Computed gap between filled and empty levels, change in volume per atom and distance to the site's neighbours for tin-doped crystals that contain boron

Below are r2SCAN values of gap between filled and empty levels, change in volume per atom and distance to the site's neighbours for 12 tin-doped crystals that contain boron, all calculated with the unnamed plane-wave code.

| crystal | crystal structure | defect | gap between filled and empty levels (eV) | change in volume (%) | mean distance to neighbours (Å) |
|---|---|---|---|---|---|
| SiB3 | Imma | Sn-doped, cell of 32 atoms | 1.2 | 2.5 | 2.181 |
| B3BiO6 | C2 | Sn-doped, cell of 40 atoms | 1.2 | 6.2 | 2.009 |
| AlBO3 | R-3c | Sn-doped, cell of 40 atoms | 0.6 | 5.5 | 2.186 |
| AlGaB4N6 | Cm | Sn-doped, cell of 72 atoms | 0.6 | 1.9 | 2.008 |
| LiSiBO4 | I-4 | Sn-doped, cell of 35 atoms | 0.5 | 11.0 | 2.053 |
| GaBO3 | R-3c | Sn-doped, cell of 40 atoms | 0.3 | 4.2 | 2.196 |
| MgB4 | Pnma | Sn-doped, cell of 40 atoms | 0.0 | 6.5 | 2.300 |
| BP | wurtzite | Sn-doped, cell of 72 atoms | 0.0 | 2.6 | 2.334 |
| AlCu2BS4 | I-4 | Sn-doped, cell of 32 atoms | 0.0 | 3.0 | 2.547 |
| InB3Sb2P2 | R3m | Sn-doped, cell of 32 atoms | 0.0 | 0.1 | 2.438 |
| CrBO3 | R-3c | Sn-doped, cell of 40 atoms | 0.0 | 3.4 | 2.061 |
| AlInB2P4 | Amm2 | Sn-doped, cell of 32 atoms | 0.0 | 1.5 | 2.477 |

The largest distance to the site's neighbours in the table belongs to Sn-doped AlCu2BS4 (2.547 Å), the smallest distance to the site's neighbours to Sn-doped AlGaB4N6 (2.008 Å). Crystals with a larger distance to the site's neighbours tend to have a smaller gap between filled and empty levels. Compared with Sn-doped CrBO3, Sn-doped GaBO3 has a larger distance to the site's neighbours (2.196 Å versus 2.061 Å) and yet a larger gap between filled and empty levels (0.3 eV versus 0.0 eV). Sn-doped LiSiBO4 and Sn-doped CrBO3 nearly match in distance to the site's neighbours (2.053 Å, 2.061 Å) but not in gap between filled and empty levels (0.5 eV, 0.0 eV).